**Calculated minimum direct gap and electron affinity for films that contain gallium**

The table lists minimum direct gap and electron affinity for 13 films that contain gallium. All values were calculated with PBEsol in VASP 6.6.1.

\begin{tabular}{lrrrr}
\hline
crystal & crystal structure & film & minimum direct gap (eV) & electron affinity (eV) \\
\hline
Sc2AlGaN4(11-20) & P3m1 & 5.0 Å & 1.700 & 2.705 \\
GaCl2(001) & Pnna & 9.5 Å & 3.746 & 3.221 \\
AlGa4P2N3(11-20) & R3m & 3.4 Å & 2.387 & 3.437 \\
GaInAs2(100) & Pmn2\_1 & 4.2 Å & 1.552 & 3.681 \\
Ga3In2SbAs4(010) & Cm & 4.2 Å & 1.573 & 3.705 \\
AlGaAsN(11-20) & P3m1 & 7.0 Å & 0.922 & 3.986 \\
Ga2InSb3(100) & I-4m2 & 8.9 Å & 0.465 & 4.053 \\
Ga3SbAs2(010) & Imm2 & 18.5 Å & 0.486 & 4.055 \\
AlGaInN3(100) & P2\_1 & 4.9 Å & 0.813 & 4.351 \\
GaAgO2(11-20) & R-3m & 9.0 Å & 0.729 & 4.564 \\
GaIn3N4(11-20) & R3m & 6.9 Å & 0.782 & 4.654 \\
Al3Ga2As5(11-20) & R3m & 6.0 Å & 0.369 & 5.038 \\
GaInO3(11-20) & R3c & 5.3 Å & 1.477 & 5.396 \\
\hline
\end{tabular}

No crystal here exceeds GaCl2(001) in minimum direct gap, at 3.746 eV. None falls below Al3Ga2As5(11-20), at 0.369 eV. Sorting by minimum direct gap roughly reverses the order by electron affinity. The crystals with a larger minimum direct gap mostly show a smaller electron affinity. Not every pair fits. For GaInO3(11-20), the minimum direct gap is 1.477 eV, larger than the 0.465 eV of Ga2InSb3(100). Its electron affinity of 5.396 eV is larger than the 4.053 eV of Ga2InSb3(100).